**A look at effective electron mass and Young's modulus across crystals that contain zirconium**

So what's in the table: 7 crystals that contain zirconium, with effective electron mass and Young's modulus for each, worked out using rev-vdW-DF2 in VASP 6.6.1.

| crystal | structure | electron mass (mₑ) | Young's modulus (GPa) |
|---|---|---|---|
| Zr2PtS6 | P-31m | 1.00 | 35 |
| ZrPt2S6 | P-31m | 0.92 | 27 |
| ZrHfS4 | P3m1 | 0.66 | 56 |
| ZrS2 | P6_3mc | 0.66 | 54 |
| ZrS2 | CdI2 type | 0.60 | 64 |
| ZrSeS | P3m1 | 0.54 | 60 |
| ZrSeS | P2/m | 0.41 | 60 |

The highest Young's modulus in the table belongs to ZrS2 (CdI2 type), at 64 GPa, and the lowest to ZrPt2S6, at 27 GPa. Young's modulus and effective electron mass mostly pull in opposite directions in this table. It doesn't hold for ZrS2 (CdI2 type) compared with ZrSeS (P2/m). Its Young's modulus is higher (64 GPa against 60 GPa), yet its effective electron mass, at 0.60 mₑ, is larger than that of ZrSeS (P2/m), at 0.41 mₑ.